## Calculated band gaps of crystals that contain selenium

Using GPAW 26.7.0 at the HSE06@PBE level, we calculated the band gaps of 8 crystals that contain selenium. The results are tabulated below. Before these calculations, all structures had been relaxed with PBE. The mean atomic mass is derived from the formula alone and is included for reference.

| crystal | mean atomic mass (u) | band gap (eV) |
|---|---|---|
| Be2SeS (P-4m2) | 32.26 | 3.41 |
| Ca2Zn2SeS3 (P3m1) | 48.26 | 2.48 |
| AlAgSe2 (I-42d) | 73.20 | 2.11 |
| K2Au2GeSe4 (Fddd) | 95.63 | 1.98 |
| LaNbSe4 (I4_1/a) | 91.28 | 1.79 |
| SrSnSe2 (R-3m) | 91.07 | 1.62 |
| Pb3Te2Se (P-3m1) | 159.30 | 0.97 |
| Cd3Te2Se (P3m1) | 111.90 | 0.89 |

Be2SeS tops the table for band gap with 3.41 eV, while Cd3Te2Se comes last with 0.89 eV. As a rule, though not in every case, the mean atomic mass is lower where the band gap is larger. Compare K2Au2GeSe4 with SrSnSe2: the former has the larger band gap, at 1.98 eV against 1.62 eV, but its mean atomic mass of 95.63 u is higher than the 91.07 u of SrSnSe2.